Films that contain tin: surface energy and mean nearest-neighbour distance

The table below lists the surface energy and mean nearest-neighbour distance of 14 films that contain tin, all calculated at the PBEsol level with the unnamed code.

```
crystal	crystal structure	film	surface energy (J/m²)	mean nearest-neighbour distance (Å)
Cs2SnI6(111)	Fm-3m	20.0 Å	0.062	3.12
CuAg2Sn(010)	Pm	16.0 Å	0.826	2.74
CuAu5Sn6(100)	C2/m	13.2 Å	0.804	2.73
Pd3Sn(311)	Cu3Au type	6.0 Å	1.682	2.69
Ti3Sn(10-11)	P6_3/mmc	6.9 Å	2.051	2.68
NiIrSn4(101)	P4/mmm	3.6 Å	0.866	2.66
Sn4S5(001)	I4/m	8.3 Å	0.289	2.66
CuAuSn2(11-20)	P-6m2	8.5 Å	0.869	2.62
ZnSnTeSe(11-20)	R3m	8.1 Å	0.147	2.55
GeSn2C(10-10)	P6_3mc	6.8 Å	0.655	2.28
GeSn3C2(11-20)	P3m1	7.6 Å	0.873	2.23
Si3Ge2SnC2(11-20)	P3m1	9.0 Å	0.770	2.08
CdSnO3(11-20)	R-3	5.5 Å	1.089	2.05
Si2GeSnC2(100)	I-4m2	5.2 Å	1.480	2.01
```

Within this table, the mean nearest-neighbour distance and the surface energy show no clear relation to one another. No crystal in the table exceeds Ti3Sn(10-11) in surface energy (2.051 J/m²), and none falls below Cs2SnI6(111) (0.062 J/m²). Although the mean nearest-neighbour distance of Pd3Sn(311), 2.69 Å, is close to that of NiIrSn4(101), 2.66 Å, their surface energies differ markedly, at 1.682 J/m² and 0.866 J/m².